### Table of band gap, electron affinity and ionisation energy for films that contain silicon

This memo covers 10 films that contain silicon. For each one the table gives the band gap, electron affinity and ionisation energy, calculated with HSE06@PBE in GPAW. All structures used here had already been relaxed with PBE.

| crystal | crystal structure | film | band gap (eV) | electron affinity (eV) | ionisation energy (eV) |
|---|---|---|---|---|---|
| Si3Ge(010) | Imm2 | 12.9 Å, H-capped | 1.187 | 3.609 | 4.80 |
| Si3Sn(010) | Fmm2 | 9.7 Å, H-capped | 1.263 | 3.561 | 4.82 |
| Si3Ge2(100) | C2/m | 11.4 Å, H-capped | 1.721 | 3.313 | 5.03 |
| SiGe(100) | Pmna | 7.9 Å, H-capped | 1.760 | 3.202 | 4.96 |
| SiGe4(100) | C2/m | 5.8 Å, H-capped | 2.341 | 3.054 | 5.40 |
| SiS2(110) | I-42d | 10.0 Å | 3.576 | 3.940 | 7.52 |
| In2Si2O7(110) | C2/m | 10.5 Å | 3.858 | 4.795 | 8.65 |
| TaSi2BiO8(100) | I-4m2 | 10.3 Å | 3.863 | 3.611 | 7.47 |
| MgSiN2(010) | Pna2_1 | 6.5 Å | 3.896 | 2.432 | 6.33 |
| SiO2(001) | rutile | 12.1 Å | 4.405 | 3.766 | 8.17 |

Sorting the table by band gap puts most crystals in a similar order by ionisation energy, so a larger band gap usually means a higher ionisation energy. One exception is MgSiN2(010): its band gap is larger than that of SiS2(110) (3.896 eV against 3.576 eV), yet its ionisation energy is lower (6.33 eV against 7.52 eV). Of all entries, SiO2(001) shows the largest band gap (4.405 eV), while Si3Ge(010) shows the smallest band gap (1.187 eV).